### Table of net spin moments per atom for crystals that contain oxygen

Calculated net spin moments per atom of 12 crystals that contain oxygen (PBEsol, GPAW). The formula alone gives the mean atomic mass. It is not a calculated result.

```
crystal    structure  net moment per atom (μB)  mean atomic mass (u)
Cr3MoO8         P2/m                      0.59                    32
TiTaO4          R-3m                      0.16                    49
Lu2MoN2O2      P-6m2                      0.09                    72
NbVO4         P2_1/m                      0.33                    35
MgCdCuO3        P3m1                      0.10                    41
LaAl2FeO6      I-42m                      0.50                    34
HfVCu2O4      P4/mmm                      0.29                    53
FeNiO2        P4/mmm                      1.42                    37
TiMn2O4       spinel                      1.43                    32
Hf2TiRuO8         P2                      0.17                    53
VMnO3            R3c                      1.19                    31
NbFeO4          Cmcm                      0.81                    35
```

Where the mean atomic mass is higher, the net spin moment per atom is mostly smaller. Compared with Cr3MoO8, FeNiO2 has the higher mean atomic mass (37 u against 32 u), yet its net spin moment per atom of 1.42 μB is larger than the 0.59 μB of Cr3MoO8. The tendency fails for HfVCu2O4 and MgCdCuO3 too: although the mean atomic mass of HfVCu2O4 (53 u) is higher than that of MgCdCuO3 (41 u), its net spin moment per atom (0.29 μB) is larger than that of MgCdCuO3 (0.10 μB). These calculations do not show whether all of these crystals can be made. Some exist only on paper.